# Calculated volume per atom, Debye temperature and longitudinal speed of sound: crystals that contain oxygen

The table lists volume per atom, Debye temperature and longitudinal speed of sound for 10 crystals that contain oxygen, calculated with SevenNet-0+D3(BJ) in SevenNet. Mean atomic masses are taken from the formulas, not from the calculations.

```
crystal,structure,volume per atom (Å³),elastic Debye temperature (K),longitudinal speed of sound (km/s),mean atomic mass (u)
MgHg3O4,Pm,16.29,144.9,3.513,86.3
MgCdHgO3,Cm,15.32,221.4,4.198,64.2
BaSnO3,cubic perovskite,14.41,471.8,5.992,60.8
HfNbO4,C2/m,14.06,343.1,5.875,55.9
LiTaO2,P6_3/mmc,9.45,375.6,5.117,55.0
Hf2SiSnO8,Imm2,11.31,509.9,6.570,52.6
Sc2Cd3SnO8,Cm,14.07,281.3,4.762,48.1
Ga2CdO4,spinel,11.73,405.1,6.042,45.1
Al4SnPbO8,Pm,14.22,365.7,4.771,40.1
Mg2SiSnO6,R3,10.12,642.4,7.605,29.1
```

As a tendency, Debye temperature is higher in crystals whose longitudinal speed of sound is higher. Compare HfNbO4 and LiTaO2: longitudinal speed of sound 5.875 km/s against 5.117 km/s, Debye temperature 343.1 K against 375.6 K. Here the higher longitudinal speed of sound comes with a Debye temperature that is lower.